Table 1 lists the density and minimum optical phonon frequency of 11 crystals of space group P4/nmm, calculated at the MACE-MPA-0+D3(BJ) level with MACE.

<table>
<tr><th>crystal</th><th>density (g/cm³)</th><th>min. optical phonon at Γ (cm⁻¹)</th></tr>
<tr><td>LiSbSe2</td><td>5.1</td><td>12.53</td></tr>
<tr><td>BiBrO</td><td>8.2</td><td>57.78</td></tr>
<tr><td>SrSnBr4</td><td>4.5</td><td>-35.03</td></tr>
<tr><td>ScBiS2O</td><td>5.7</td><td>22.84</td></tr>
<tr><td>Na2GaH4ClO4</td><td>2.5</td><td>49.02</td></tr>
<tr><td>ZrSiS</td><td>5.1</td><td>145.14</td></tr>
<tr><td>YBiS2O</td><td>6.0</td><td>33.89</td></tr>
<tr><td>Sb2Se2O</td><td>6.3</td><td>-91.64</td></tr>
<tr><td>As2Se2O</td><td>5.8</td><td>-176.61</td></tr>
<tr><td>ZnSn2O3</td><td>5.7</td><td>-56.98</td></tr>
<tr><td>BiClO</td><td>7.8</td><td>68.36</td></tr>
</table>

The density and the minimum optical phonon frequency do not appear to be related in any systematic way here. The table reports imaginary phonon frequencies with a negative sign. A structure showing one or more of them is unstable in its present form.